# Table of density, volume per atom and formation energy for crystals that contain lanthanum

Calculations with r2SCAN+rVV10 in the unnamed code yield the density, volume per atom and formation energy of 11 crystals that contain lanthanum, which the table collects. The column of mean atomic mass follows from the chemical formula and was not calculated.

```
crystal        structure  density (g/cm³)  volume per atom (Å³)  mean atomic mass (u)  formation energy (eV/atom)
La2MgMnO6            R-3            6.527                11.525                    45                      -3.273
LaIr3Ge2          P6/mmm           13.591                17.529                   143                      -0.719
SrLaZr2O6          I-42m            6.059                13.839                    50                      -3.570
LaPbPI2            P-6m2            4.567                45.879                   126                      -0.748
Ba2LaTaO6            R-3            7.152                16.032                    69                      -3.437
La2O3               R-3c            6.221                17.393                    65                      -3.677
LaYCu2Sb4           P4mm            7.397                23.627                   105                      -0.784
La2BeSb2S          P-6m2            4.542                34.268                    94                      -0.848
La2BeSb2Se         P-6m2            4.717                35.753                   102                      -0.837
LaNiBi      half-Heusler            9.094                24.747                   136                      -0.764
LaBiSe2O          P4/nmm            6.967                24.875                   104                      -1.941
```

Crystals with a higher formation energy tend to have a higher mean atomic mass as well, though not without exception. Compare La2MgMnO6 and La2O3: the first has the higher formation energy, -3.273 eV/atom against -3.677 eV/atom, but its mean atomic mass is lower, 45 u against 65 u. Averaged over the 5 crystals that contain oxygen, the formation energy is -3.180 eV/atom. Over the remaining crystals it is -0.783 eV/atom.